Below you'll find formation energy, density and mean nearest-neighbour distance of 13 crystals that contain barium, as calculated with SevenNet-0+D3(BJ) in SevenNet. The column for mean atomic mass doesn't depend on the calculations at all, only on the formula.

| crystal | formation energy (eV/atom) | mean atomic mass (u) | density (g/cm³) | mean nearest-neighbour distance (Å) |
|---|---|---|---|---|
| BaLiGaF6 (P-31c) | −3.19 | 36.44 | 4.1 | 2.0162 |
| BaHfAl2O6 (R32) | −3.01 | 46.58 | 7.1 | 1.9943 |
| Ba3SrZr4O12 (Im-3m) | −3.34 | 52.82 | 5.8 | 2.2828 |
| Ba3ZrSn2O9 (P-3m1) | −2.71 | 58.98 | 6.7 | 2.2564 |
| Ba4Zr2HfPbO12 (I4/mmm) | −3.01 | 65.47 | 7.1 | 2.2775 |
| Rb2BaMgP2O8 (P-3m1) | −2.64 | 37.32 | 4.4 | 1.8600 |
| BaTeO3 (P2_1/m) | −2.06 | 62.59 | 5.5 | 2.0667 |
| Ba2YNbO6 (Fm-3m) | −3.16 | 55.25 | 5.9 | 2.2390 |
| Ba3ZrTi2O9 (Cmm2) | −3.27 | 49.53 | 5.9 | 2.1219 |
| Ba4CdO5 (I4/mmm) | −2.32 | 74.17 | 6.2 | 2.4806 |
| BaSrZr2O6 (P4/mmm) | −3.33 | 50.34 | 5.6 | 2.2667 |
| Ba2HfPbO6 (P4/mmm) | −2.67 | 75.63 | 8.2 | 2.2780 |
| BaSrZr2O6 (Cmmm) | −3.34 | 50.34 | 5.7 | 2.2363 |

In general, a higher mean atomic mass comes with a larger mean nearest-neighbour distance in this table. BaTeO3 goes against this: its mean atomic mass is higher than that of BaSrZr2O6 (P4/mmm) (62.59 u against 50.34 u), yet its mean nearest-neighbour distance is smaller, 2.0667 Å against 2.2667 Å. Ba4CdO5 has the largest mean nearest-neighbour distance here (2.4806 Å), and Rb2BaMgP2O8 the smallest (1.8600 Å).